### Arsenic-doped crystals compared by maximum gap near the Fermi level and substitution energy

The table below holds calculated values of maximum gap near the Fermi level and substitution energy for 17 arsenic-doped crystals. All of them come from r2SCAN runs in GPAW.

| crystal | crystal structure | defect | max. gap near the Fermi level (eV) | substitution energy (eV) |
|---|---|---|---|---|
| Si7Ge9 | P3m1 | As-doped, cell of 48 atoms | 0.21 | 0.601 |
| Si3Sn | P-4m2 | As-doped, cell of 32 atoms | 0.21 | 0.224 |
| AlGa3Sb4 | P3m1 | As-doped, cell of 32 atoms | 0.23 | −0.195 |
| Pb4Se3S | P4/mmm | As-doped, cell of 32 atoms | 0.28 | 1.702 |
| Cd2HgSe3 | I-4m2 | As-doped, cell of 30 atoms | 0.33 | 2.177 |
| Si5Ge7 | R3 | As-doped, cell of 24 atoms | 0.35 | 0.538 |
| Ag3SBr | R3 | As-doped, cell of 35 atoms | 0.75 | 1.579 |
| Cd3SeS2 | P3m1 | As-doped, cell of 36 atoms | 0.85 | 2.153 |
| GeC | zinc blende | As-doped, cell of 32 atoms | 1.21 | 2.605 |
| PtP2 | Pa-3 | As-doped, cell of 48 atoms | 1.23 | 0.426 |
| Be3CdSeS3 | P3m1 | As-doped, cell of 32 atoms | 1.56 | 2.534 |
| CsAgC2 | P4_2/mmc | As-doped, cell of 32 atoms | 1.75 | 1.655 |
| ZnTe | zinc blende | As-doped, cell of 32 atoms | 1.80 | 1.213 |
| SiCO4 | I4_1md | As-doped, cell of 24 atoms | 1.86 | 7.798 |
| MgSe | rock salt | As-doped, cell of 32 atoms | 2.14 | 2.899 |
| SiC | wurtzite | As-doped, cell of 48 atoms | 2.36 | 4.814 |
| Li2Se | antifluorite | As-doped, cell of 48 atoms | 2.86 | 3.314 |

The table shows a tendency for the substitution energy to increase with the maximum gap near the Fermi level. As-doped PtP2 and As-doped Pb4Se3S go against this tendency: As-doped PtP2 has the larger maximum gap near the Fermi level (1.23 eV against 0.28 eV), yet its substitution energy is lower (0.426 eV against 1.702 eV). The substitution energy ranges from −0.195 eV for As-doped AlGa3Sb4 to 7.798 eV for As-doped SiCO4. Averaged over the 4 crystals that contain carbon, the substitution energy is 4.218 eV. The remaining crystals average 1.474 eV. All defects here are neutral. Their energies assume that atoms are exchanged with the pure elements.